Minimum direct gaps: calculated values for crystals that contain oxygen

The 18 crystals that contain oxygen in this table are compared by minimum direct gaps. The calculations used r2SCAN and were run in the unnamed code. The crystal structures were relaxed beforehand with rVV10. The mean atomic mass follows from the formula of each crystal and therefore does not depend on the calculations.

```json
[
  {"crystal": "MoO3", "structure": "P2_1/m", "mean atomic mass (u)": 35.99, "minimum direct gap (eV)": 3.020},
  {"crystal": "MoO3", "structure": "Pnma", "mean atomic mass (u)": 35.99, "minimum direct gap (eV)": 3.013},
  {"crystal": "HfTi2Ge3O9", "structure": "P4mm", "mean atomic mass (u)": 42.41, "minimum direct gap (eV)": 2.890},
  {"crystal": "WMoO6", "structure": "Pmc2_1", "mean atomic mass (u)": 46.97, "minimum direct gap (eV)": 2.670},
  {"crystal": "WMo3O12", "structure": "Pm", "mean atomic mass (u)": 41.48, "minimum direct gap (eV)": 2.625},
  {"crystal": "WMoO6", "structure": "P2_1/m", "mean atomic mass (u)": 46.97, "minimum direct gap (eV)": 2.544},
  {"crystal": "SnO", "structure": "Pmn2_1", "mean atomic mass (u)": 67.35, "minimum direct gap (eV)": 2.407},
  {"crystal": "ZnGeO2", "structure": "P4/nmm", "mean atomic mass (u)": 42.50, "minimum direct gap (eV)": 2.406},
  {"crystal": "SnO", "structure": "P4/nmm", "mean atomic mass (u)": 67.35, "minimum direct gap (eV)": 2.346},
  {"crystal": "MgSn3O4", "structure": "P4mm", "mean atomic mass (u)": 55.55, "minimum direct gap (eV)": 2.136},
  {"crystal": "SnO", "structure": "Cmce", "mean atomic mass (u)": 67.35, "minimum direct gap (eV)": 1.991},
  {"crystal": "Ge3Sn5O8", "structure": "Cm", "mean atomic mass (u)": 58.71, "minimum direct gap (eV)": 1.853},
  {"crystal": "ZnSnO2", "structure": "P4/nmm", "mean atomic mass (u)": 54.02, "minimum direct gap (eV)": 1.742},
  {"crystal": "CdSn3O4", "structure": "P4mm", "mean atomic mass (u)": 66.57, "minimum direct gap (eV)": 1.526},
  {"crystal": "MgHfGe2O5", "structure": "P3m1", "mean atomic mass (u)": 47.56, "minimum direct gap (eV)": 1.327},
  {"crystal": "Y2Ge2O5", "structure": "P-3m1", "mean atomic mass (u)": 44.79, "minimum direct gap (eV)": 1.138},
  {"crystal": "Ga2Ge2O5", "structure": "P-3m1", "mean atomic mass (u)": 40.52, "minimum direct gap (eV)": 1.106},
  {"crystal": "MgSiGe2O5", "structure": "P3m1", "mean atomic mass (u)": 30.85, "minimum direct gap (eV)": 0.576}
]
```

Knowing the minimum direct gap of a crystal in this table does not allow a useful estimate of its mean atomic mass. Similar minimum direct gaps do not imply similar mean atomic masses. SnO (Pmn2_1) has a minimum direct gap of 2.407 eV and ZnGeO2 one of 2.406 eV, yet their mean atomic masses are 67.35 u and 42.50 u. The minimum direct gap is largest for MoO3 (P2_1/m) (3.020 eV) and smallest for MgSiGe2O5 (0.576 eV).